# Change in volume per atom and distance to the site's neighbours across point defects in crystals that contain selenium

Here are 13 point defects in crystals that contain selenium. We calculated their change in volume per atom and distance to the site's neighbours with GFN1-xTB, using tblite.

| crystal | crystal structure | defect | change in volume (%) | mean distance to neighbours (Å) |
|---|---|---|---|---|
| Bi4TeSe | P-3m1 | 25% Br | 0.668 | 3.290 |
| W3MoSe8 | Pmm2 | 12.5% Br | 4.971 | 2.899 |
| ZrSe2 | Pca2_1 | Y-doped, cell of 24 atoms | 0.573 | 2.845 |
| WMoSe4 | Pmma | Cl-doped, cell of 24 atoms | 2.526 | 2.788 |
| PtSe2 | CdI2 type | Sn-doped, +2.4% biaxial strain in the (0001) plane, cell of 27 atoms | 3.540 | 2.756 |
| NbMo3Se8 | Pmm2 | Te-doped, cell of 24 atoms | -0.186 | 2.746 |
| W4SeS7 | P3m1 | 14.3% Cl | 1.250 | 2.683 |
| W3MoSe4S4 | Cm | 25% Cl | 0.995 | 2.675 |
| Bi2Se | P-3m1 | 4.17% Mo | -1.990 | 2.616 |
| W2SeS3 | P-3m1 | 4.17% As | -1.082 | 2.520 |
| Mo2SeS3 | Pmn2_1 | 16.7% P | -3.662 | 2.514 |
| MoSe2 | P6_3/mmc | P-doped, cell of 24 atoms | -1.368 | 2.485 |
| BeSe | wurtzite | As-doped, −3% biaxial strain in the (0001) plane, cell of 36 atoms | 0.241 | 2.195 |

Now compare the distance to the site's neighbours with the change in volume per atom. A larger distance to the site's neighbours mostly comes with a larger change in volume per atom. Here's an exception. The distance to the site's neighbours of Bi4TeSe with 25% Br, 3.290 Å, is larger than the 2.756 Å of Sn-doped PtSe2. Even so, the change in volume per atom of Bi4TeSe with 25% Br is smaller: 0.668 %, where Sn-doped PtSe2 has 3.540 %.